### Calculated median optical transition energies for crystals that contain oxygen

This table lists the median optical transition energies of 15 crystals that contain oxygen, calculated with HSE06 in VASP. Unlike the other columns, the mean atomic mass is obtained from the formula alone.

| crystal | median optical transition energy (eV) | mean atomic mass (u) |
|---|---|---|
| Be8S7O (Imm2) | 8.89 | 19.53 |
| Li3NbO4 (I-43m) | 10.53 | 22.22 |
| LiNbO3 (P4mm) | 9.09 | 29.57 |
| AlCuO2 (P6_3/mmc) | 7.82 | 30.63 |
| VCuO3 (R-3) | 3.42 | 32.50 |
| NaNbO3 (P4mm) | 7.95 | 32.78 |
| Li3TaO4 (I-43m) | 11.21 | 33.22 |
| TiGeO3 (cubic perovskite) | 6.30 | 33.70 |
| Sr2TaAlO6 (Fm-3m) | 11.48 | 47.92 |
| Ti2SnPbO6 (I4mm) | 7.83 | 51.76 |
| W3MoO12 (I4mm) | 6.51 | 52.47 |
| BaTi2PbO6 (P4mm) | 7.96 | 53.63 |
| Ba2HfTiO6 (Fm-3m) | 9.87 | 59.70 |
| PbTiO3 (P4mm) | 8.01 | 60.61 |
| Ba3CdO4 (Amm2) | 9.11 | 73.55 |

Sr2TaAlO6 shows the highest median optical transition energy in the set, 11.48 eV, while VCuO3 shows the lowest, 3.42 eV. The values of the median optical transition energy and of the mean atomic mass appear unrelated across these crystals. The mean median optical transition energy is 10.28 eV for the 3 crystals that contain lithium and 7.93 eV for the rest of the table.